This table holds calculated mean nearest-neighbour distances for 15 crystals of space group Pmm2. The method was GFN1-xTB, and the program was tblite. Mean atomic masses come from the formulas, not from the calculations.

```
crystal	mean atomic mass (u)	mean nearest-neighbour distance (Å)
TiVN2	31.71	2.064
Ga2In2AsN3	60.75	2.139
SiGe2C	46.34	2.201
AlGa3As3N	59.37	2.321
Al6SbP5	36.54	2.393
VWMo2S8	56.93	2.395
Al3GaAsP3	39.81	2.398
Al2InP3	43.62	2.423
NbWMo2S8	60.43	2.428
TaWMo2S8	67.76	2.432
AlGa3As2P2	55.99	2.434
In6As4PN	86.13	2.475
AlGaIn2As4	78.25	2.492
GaInAs2	83.60	2.496
SiSn	73.40	2.514
```

SiSn has the largest mean nearest-neighbour distance in the table, 2.514 Å. The smallest belongs to TiVN2, with 2.064 Å. Where the mean atomic mass is higher, the mean nearest-neighbour distance is mostly larger too. The tendency fails for Ga2In2AsN3 and Al2InP3: mean atomic mass 60.75 u against 43.62 u, mean nearest-neighbour distance 2.139 Å against 2.423 Å. The crystal with the higher mean atomic mass, Ga2In2AsN3, has the smaller mean nearest-neighbour distance. In the series VWMo2S8 2.395 Å, NbWMo2S8 2.428 Å, TaWMo2S8 2.432 Å, one element moves down its group and the mean nearest-neighbour distance rises each time.